### Volume per atom, density and minimum optical phonon frequency of crystals that contain silicon

This table gives calculated values of volume per atom, density and minimum optical phonon frequency for 13 crystals that contain silicon. The calculations were done with PET-OMAD-S in UPET. The mean atomic mass is fixed by the formula alone, so it does not depend on the calculations.

```
crystal	volume per atom (Å³)	density (g/cm³)	mean atomic mass (u)	min. optical phonon at Γ (cm⁻¹)
HfWSiGe (Pmmm)	16.14	11.9	115.76	-101
Zr2TaWSi4 (Pmmm)	16.08	8.5	82.45	-99
Zr3HfSi4 (Pmmm)	17.37	6.7	70.56	-59
BaLaSi4 (P2/m)	22.41	4.8	64.76	-48
Ti3TaSi2Ge2 (Pmmm)	15.21	7.2	65.75	-41
Si5Ge3PbC3 (P3m1)	16.60	5.0	50.13	39
LaSi (Pnma)	24.78	5.6	83.50	82
SiGe (NiAs type)	17.59	4.8	50.36	103
Si3SnC4 (P3m1)	11.68	4.5	31.38	109
LaPd2Si2 (I4/mmm)	17.71	7.6	81.58	113
BSi2As (I-42d)	16.08	3.7	35.48	143
NbV2Si6 (C222)	13.14	5.1	40.37	158
LiSiGe (R3m)	18.43	3.2	35.88	242
```

The highest minimum optical phonon frequency in this table is that of LiSiGe, 242 cm⁻¹, while the lowest is that of HfWSiGe, −101 cm⁻¹. As a rule, crystals with a higher mean atomic mass have a lower minimum optical phonon frequency, though there are exceptions.

Compared with Si5Ge3PbC3, LaPd2Si2 has the higher mean atomic mass (81.58 u against 50.13 u), yet its minimum optical phonon frequency of 113 cm⁻¹ is higher than the 39 cm⁻¹ of Si5Ge3PbC3. Compare Zr2TaWSi4 with LaSi. Their mean atomic mass is almost identical, at 82.45 u and 83.50 u, yet the minimum optical phonon frequency is −99 cm⁻¹ for Zr2TaWSi4 and 82 cm⁻¹ for LaSi.

If you spot a negative frequency among the phonons below, do not treat it as an ordinary number. It marks an imaginary frequency, which shows that this arrangement of atoms is not stable.